### Table of volume per atom, shear modulus, formation energy and elastic constant C11 for crystals with the rock-salt structure that contain phosphorus

The table lists the volume per atom, shear modulus, formation energy and elastic constant C11 of 7 crystals with the rock-salt structure that contain phosphorus, all calculated with PBEsol in VASP.

| crystal | volume per atom (Å³) | shear modulus (GPa) | formation energy (eV/atom) | C11 (GPa) |
|---|---|---|---|---|
| YP | 21.99 | 62 | −1.68 | 221 |
| GdP | 22.59 | 58 | −1.64 | 213 |
| LaP | 26.68 | 46 | −1.56 | 181 |
| AlP | 15.96 | 48 | −0.37 | 207 |
| SnP | 20.98 | 46 | −0.08 | 185 |
| GaP | 16.50 | 32 | −0.06 | 189 |
| BP | 9.88 | 48 | 0.55 | 220 |

YP has the highest elastic constant C11 in the table, 221 GPa, and LaP has the lowest elastic constant C11, 181 GPa. Crystals with a higher elastic constant C11 mostly have a higher shear modulus as well. The tendency fails for GaP against LaP: the elastic constant C11 of GaP is higher (189 GPa versus 181 GPa), and still its shear modulus is lower (32 GPa versus 46 GPa). With an elastic constant C11 of 221 GPa for YP and 220 GPa for BP, the two are close. Their shear modulus is not: 62 GPa and 48 GPa.